**Comparing band gaps among crystals of space group Immm**

Using VASP 6.6.1 with HSE06, the band gaps were calculated for 10 crystals of space group Immm, and the results are gathered in the table. The geometries were taken from an earlier relaxation carried out with PBEsol. Unlike the other columns, the mean atomic mass comes from the formula alone rather than from the calculations.

```
crystal	mean atomic mass (u)	band gap (eV)
GaSb	95.74	0.00
Ge2PbSe3	98.23	0.19
Hf2TeN2	102.52	1.49
ScAl2N3	23.49	2.62
Hf2SeN2	92.79	2.94
Hf2SN2	83.41	3.18
Ca2MgS3	33.44	3.62
Hf3TiO8	59.28	4.25
SrMg2O3	30.70	4.98
Mg3ZnF8	24.19	8.00
```

At one end of the range sits Mg3ZnF8, with a band gap of 8.00 eV. At the other end is GaSb, with 0.00 eV. In this set the mean atomic mass and the band gap pull in opposite directions: where the mean atomic mass is higher, the band gap is mostly smaller. Not every crystal follows this pattern. Compare Hf3TiO8 and ScAl2N3, whose mean atomic mass values are 59.28 u and 23.49 u, respectively. Although the mean atomic mass of Hf3TiO8 is higher, its band gap (4.25 eV) is larger than that of ScAl2N3 (2.62 eV). We see a further exception when comparing Hf2TeN2 with GaSb. The mean atomic mass is higher for Hf2TeN2 than for GaSb (102.52 u and 95.74 u), whereas the band gap of Hf2TeN2, 1.49 eV, is larger than the 0.00 eV of GaSb.